### Lattice parameter a, density and formation energy of crystals of space group P3m1 that contain nitrogen

Here we consider 10 crystals of space group P3m1 that contain nitrogen and report their lattice parameter a, density and formation energy, which were calculated at the r2SCAN level with the unnamed code. The mean atomic mass is not a result of the calculations but follows directly from the chemical formula.

| crystal | mean atomic mass (u) | a (Å) | density (g/cm³) | formation energy (eV/atom) |
|---|---|---|---|---|
| TaW2MoCN3 | 87 | 2.875 | 14.0 | -0.5082 |
| Al2Ga3SbN6 | 39 | 3.171 | 5.4 | -0.6416 |
| AlIn3AsN3 | 61 | 3.649 | 5.9 | -0.2306 |
| ZnMoN2 | 47 | 2.904 | 7.8 | 0.0511 |
| ScAlN2 | 25 | 3.322 | 3.4 | -1.6638 |
| Ta2V2CN | 82 | 3.006 | 11.1 | -0.7819 |
| RuMoN2 | 56 | 2.898 | 9.2 | 0.0628 |
| AlB3As3N | 37 | 3.346 | 4.5 | 0.2569 |
| YGa2In3N6 | 55 | 3.239 | 7.6 | -0.2551 |
| YAlBN3 | 28 | 3.147 | 4.1 | -0.8148 |

The density and the lattice parameter a broadly move in opposite directions: where the density is higher, the lattice parameter a is usually smaller. Not every pair follows this pattern. Although AlIn3AsN3 has a higher density than YAlBN3, 5.9 g/cm³ versus 4.1 g/cm³, its lattice parameter a of 3.649 Å is larger than that of YAlBN3, which is 3.147 Å.

The largest lattice parameter a in the table belongs to AlIn3AsN3 (3.649 Å), and the smallest to TaW2MoCN3 (2.875 Å). The 3 crystals that contain molybdenum have a mean lattice parameter a of 2.892 Å, compared with 3.269 Å for the rest.